## Crystals of space group P3m1 that contain selenium, calculated longitudinal speed of sound, elastic constant C33 and mean nearest-neighbour distance

For 9 crystals of space group P3m1 that contain selenium, longitudinal speed of sound, elastic constant C33 and mean nearest-neighbour distance were calculated with PET-MAD-S 1.6+D3(BJ) using UPET 0.3.1. The results are listed below.

| crystal | longitudinal speed of sound (km/s) | C33 (GPa) | mean nearest-neighbour distance (Å) |
|---|---|---|---|
| Hg3SeS2 | 3.0 | 83 | 2.58 |
| Mg3Se2S | 5.1 | 88 | 2.50 |
| Cd6SeS5 | 4.0 | 90 | 2.54 |
| Mg3CdSeS3 | 5.1 | 93 | 2.46 |
| Zn2Cd3HgSe6 | 3.6 | 98 | 2.55 |
| Be3CdSeS3 | 6.0 | 195 | 2.14 |
| CdHgSeS | 3.4 | 84 | 2.57 |
| BeCdSeS | 4.6 | 164 | 2.29 |
| Cd2TeSe | 3.1 | 72 | 2.69 |

Elastic constant C33 is highest for Be3CdSeS3 (195 GPa) and lowest for Cd2TeSe (72 GPa). Mean nearest-neighbour distance and elastic constant C33 tend to move in opposite directions: where mean nearest-neighbour distance is larger, elastic constant C33 is usually lower. Zn2Cd3HgSe6 and Mg3Se2S run against this tendency. Zn2Cd3HgSe6 has the larger mean nearest-neighbour distance, 2.55 Å against 2.50 Å, yet its elastic constant C33 is higher: 98 GPa against 88 GPa.